A table of volume per atom and maximum atomic spin moment for crystals that contain platinum

For 17 crystals that contain platinum, the volume per atom and maximum atomic spin moment were calculated with PBEsol. The calculations were done in the unnamed code. The table shows the results. The mean atomic mass column was not calculated. It comes from the formula of each crystal.

```
crystal        structure  volume per atom (Å³)  mean atomic mass (u)  max. spin moment of an atom (μB)
MnNi6Pt             Pmm2                  11.3                 75.27                              3.20
Co2Ni2Pt             R3m                  11.6                 86.07                              1.78
Ni3Pt               Cmmm                  11.8                 92.79                              0.80
Fe9CoPt2            P2/m                  12.1                 79.31                              2.75
Mn5Ni4Pt          P4/mmm                  12.3                 70.45                              3.51
Fe5Ni2Pd2Pt         P4mm                  12.3                 80.45                              2.89
Mn2Fe2CoNiPt2         Pm                  12.6                 91.17                              2.86
FeNi2Pt2            R-3m                  12.8                112.68                              2.71
Fe3Ni5Pt8           Amm2                  13.1                126.35                              2.98
MnFe3Pd2Pt2         Pmmm                  13.5                103.18                              3.12
MnFe4Pt5            P2/m                  13.6                125.37                              3.41
MnFe2Pt5          I4/mmm                  14.1                142.75                              3.57
Cr2Pd5Pt          I4/mmm                  14.1                103.90                              2.71
MnFe2Pd8Pt          Pmm2                  14.1                101.09                              3.82
NiPt4               R-3m                  14.3                167.80                              0.76
ZrCo2Pt2          I4/mmm                  15.3                119.85                              1.63
Mn3Au2PtSb3         P3m1                  20.7                124.35                              4.11
```

Among these crystals, the volume per atom is largest for Mn3Au2PtSb3, with 20.7 Å³. It is smallest for MnNi6Pt, with 11.3 Å³. Crystals with a larger volume per atom tend to have a higher mean atomic mass as well. This is a general trend and not a strict rule.

The trend does not hold for Cr2Pd5Pt and Fe3Ni5Pt8. Cr2Pd5Pt has a volume per atom of 14.1 Å³, while Fe3Ni5Pt8 has 13.1 Å³. However, Cr2Pd5Pt has a mean atomic mass of 103.90 u, which is lower than the 126.35 u of Fe3Ni5Pt8. Likewise, Mn5Ni4Pt and Co2Ni2Pt go against the tendency. The volume per atom is larger for Mn5Ni4Pt (12.3 Å³) than for Co2Ni2Pt (11.6 Å³). The mean atomic mass of Mn5Ni4Pt (70.45 u) is nevertheless lower than that of Co2Ni2Pt (86.07 u). The 9 crystals that contain nickel have a mean volume per atom of 12.5 Å³. The other crystals have a mean volume per atom of 14.7 Å³. Cr2Pd5Pt has a volume per atom of 14.1 Å³, and NiPt4 has 14.3 Å³. These are nearly the same. Their values of mean atomic mass, 103.90 u and 167.80 u, are clearly different.